**Films that contain tin: mean nearest-neighbour distance and surface energy**

The table below lists the mean nearest-neighbour distance and surface energy of 10 films that contain tin, calculated with PET-OMat-S in UPET.

| crystal | crystal structure | film | mean nearest-neighbour distance (Å) | surface energy (J/m²) |
|---|---|---|---|---|
| SnPb4Te5(11-20) | R-3m | 6.8 Å | 3.05 | 0.40 |
| SnSe(110) | rock salt | 14.7 Å | 2.91 | 0.30 |
| GeSn(10-10) | NiAs type | 14.2 Å | 2.90 | 0.37 |
| GeSn2Pb(11-20) | P3m1 | 4.6 Å | 2.74 | 0.40 |
| RhSn(001) | P2_13 | 5.1 Å | 2.67 | 0.92 |
| SnS(110) | Pnma | 3.8 Å | 2.59 | 0.20 |
| Hf2NiPtSn2(11-20) | R3m | 4.4 Å | 2.55 | 1.57 |
| LiNi2Sn(110) | Heusler | 6.4 Å | 2.48 | 1.08 |
| Si3GeSnC3(11-20) | P3m1 | 5.1 Å | 1.92 | 1.08 |
| GeSnN2(010) | Ima2 | 3.8 Å | 1.89 | 0.95 |

- The mean nearest-neighbour distance and the surface energy tend to run in opposite directions: where the mean nearest-neighbour distance is larger, the surface energy is usually lower.
- The trend does not hold for every pair. SnPb4Te5(11-20) has the larger mean nearest-neighbour distance (3.05 Å against 2.59 Å), yet its surface energy is higher than that of SnS(110) (0.40 J/m² against 0.20 J/m²).
- With mean nearest-neighbour distance values of 2.59 Å and 2.55 Å, SnS(110) and Hf2NiPtSn2(11-20) are almost equal in this respect. Their surface energies, 0.20 J/m² and 1.57 J/m², differ clearly.